Fluorine interstitials: maximum shift of a host atom and maximum atomic spin moment

Here are 9 fluorine interstitials, each with its maximum shift of a host atom and maximum atomic spin moment as calculated with r2SCAN in the unnamed plane-wave code.

```
crystal    crystal structure                            defect  max. shift of a host atom (Å)  max. spin moment of an atom (μB)
KZnF3       cubic perovskite  F interstitial, cell of 36 atoms                            1.1                               0.1
SnO2                P4_2/mnm  F interstitial, cell of 25 atoms                            0.4                               0.4
CsCl               CsCl type  F interstitial, cell of 33 atoms                            0.4                               0.4
LiF                rock salt  F interstitial, cell of 33 atoms                            0.9                               0.4
Sc4AlInN6               C2/m  F interstitial, cell of 49 atoms                            0.6                               0.5
HfO2                  P2_1/c  F interstitial, cell of 25 atoms                            0.8                               0.6
MgO                rock salt  F interstitial, cell of 55 atoms                            0.8                               0.6
Nb2O5                   Pbam  F interstitial, cell of 29 atoms                            0.5                               0.8
TiCoSb          half-Heusler  F interstitial, cell of 25 atoms                            0.9                               0.9
```

The maximum atomic spin moment and the maximum shift of a host atom show no clear relation in this table.